Calculated Fermi velocities for crystals that contain platinum

The following table covers 8 crystals that contain platinum and gives their Fermi velocities as calculated with PBE+SOC in FLEUR MaX-R8.1. These calculations use structures previously relaxed with PBE. The mean atomic mass column reflects the formula of each crystal, not a computed value.

| crystal | structure | mean Fermi velocity (×10⁵ m/s) | mean atomic mass (u) |
|---|---|---|---|
| In2Pt | antifluorite | 10.44 | 141.57 |
| Zn2Pt | antifluorite | 9.79 | 108.61 |
| Al2Pt | antifluorite | 9.45 | 83.01 |
| Ga2Pt | antifluorite | 9.34 | 111.51 |
| PtSn2 | fluorite | 8.21 | 144.17 |
| Au3Pt | Cu3Au type | 5.99 | 196.50 |
| PtRu3 | Cu3Au type | 5.34 | 124.57 |
| TaAl2Pt | I4/mmm | 3.11 | 107.50 |

In this set the mean atomic mass does not follow the Fermi velocity in any clear way.